# Crystals that contain magnesium: minimum direct gaps

This table lists the minimum direct gaps of 11 crystals that contain magnesium, which I calculated with PBEsol in FLEUR. Before these calculations, the crystal structures were relaxed with r2SCAN. Unlike the other columns, the mean atomic mass needs no calculation beyond the formula.

```json
[
  {"crystal": "Mg2FeH6 (Fm-3m)", "minimum direct gap (eV)": 1.81, "mean atomic mass (u)": 12.28},
  {"crystal": "MgBe2N2 (P-3m1)", "minimum direct gap (eV)": 5.06, "mean atomic mass (u)": 14.07},
  {"crystal": "MgO (NiAs type)", "minimum direct gap (eV)": 4.42, "mean atomic mass (u)": 20.15},
  {"crystal": "MgS (NiAs type)", "minimum direct gap (eV)": 3.47, "mean atomic mass (u)": 28.18},
  {"crystal": "KMgP (P4/nmm)", "minimum direct gap (eV)": 1.71, "mean atomic mass (u)": 31.46},
  {"crystal": "MgIn2O4 (spinel)", "minimum direct gap (eV)": 1.93, "mean atomic mass (u)": 45.42},
  {"crystal": "MgCdS2 (P-4m2)", "minimum direct gap (eV)": 1.97, "mean atomic mass (u)": 50.21},
  {"crystal": "MgSe (NiAs type)", "minimum direct gap (eV)": 2.31, "mean atomic mass (u)": 51.64},
  {"crystal": "MgGeSnS3 (P3m1)", "minimum direct gap (eV)": 0.34, "mean atomic mass (u)": 51.97},
  {"crystal": "Mg3Sb2 (Pn-3m)", "minimum direct gap (eV)": 0.44, "mean atomic mass (u)": 63.29},
  {"crystal": "KMgBi (P4/nmm)", "minimum direct gap (eV)": 0.42, "mean atomic mass (u)": 90.79}
]
```

On the whole, a higher mean atomic mass goes with a smaller minimum direct gap in this table. Compare MgS with Mg2FeH6. With 28.18 u against 12.28 u, MgS has a higher mean atomic mass, yet its minimum direct gap of 3.47 eV is larger than the 1.81 eV of Mg2FeH6. The mean atomic mass hardly differs between MgSe and MgGeSnS3, at 51.64 u and 51.97 u, yet the minimum direct gap is 2.31 eV for MgSe and 0.34 eV for MgGeSnS3. Along MgO 4.42 eV, MgS 3.47 eV, MgSe 2.31 eV, only one element changes, down a group, and each step lowers the minimum direct gap.